The table lists the volume per atom and effective electron mass of 14 crystals that contain nitrogen. All values were calculated with AM05 in SIESTA.

| crystal | structure | volume per atom (Å³) | electron mass (mₑ) |
|---|---|---|---|
| Rb2S3N2O3 | Pm | 23.182 | 1.249 |
| Cs2PNO6 | Pm | 22.864 | 1.227 |
| Li2CN2 | I4/mmm | 12.361 | 0.931 |
| Li2GeN2 | I4/mmm | 15.113 | 0.462 |
| GaBN2 | P-4m2 | 8.432 | 0.452 |
| Al2GaBN4 | I-42m | 9.420 | 0.380 |
| Sc2AlGaN4 | P-1 | 10.178 | 0.376 |
| Li2SiN2 | I4/mmm | 14.341 | 0.364 |
| Y2Sc2InN5 | R3m | 12.776 | 0.328 |
| YAlN2 | R-3m | 11.362 | 0.302 |
| CaGeN2 | R-3m | 17.594 | 0.284 |
| YGaN2 | P-4m2 | 14.651 | 0.225 |
| SrMg2N2 | P4mm | 16.486 | 0.214 |
| Al6GaAs6N | Cm | 20.856 | 0.109 |

The volume per atom and the effective electron mass show no clear relation in this table.